The table lists 16 crystals of space group P2_1 with their formation energy and net spin moment per atom, calculated with PBE+U in VASP 6.6.1.

```
crystal	formation energy (eV/atom)	net moment per atom (μB)
Ca3MnCr2O8	-2.64	0.64
LiCrOF3	-2.70	0.33
Ca2Fe2SiO7	-2.69	0.00
CaLaCo3O7	-2.17	0.33
Ni4Sb2O9	-1.17	0.02
CaLaCr3O7	-2.70	0.25
Sr2MnGa3O8	-2.52	0.29
Sr2GaNiF9	-3.40	0.15
V2FeO3F3	-2.59	0.78
Ba2GaFeF9	-3.47	0.31
VReSbO6	-2.02	0.28
KMnGeO4	-2.02	0.00
Sr2FeCoF9	-3.31	0.15
CrAsPO7	-2.08	0.20
Ba2NiPdF9	-2.99	0.00
Sr2MnGaF9	-3.54	0.39
```

Averaged over the 3 crystals that contain nickel, the net spin moment per atom is 0.06 μB. Over the remaining crystals it is 0.30 μB. Sorting by the net spin moment per atom gives no clear ordering of the formation energy. Calculations of this kind do not show whether all of these crystals can be made. Some of them exist only on paper.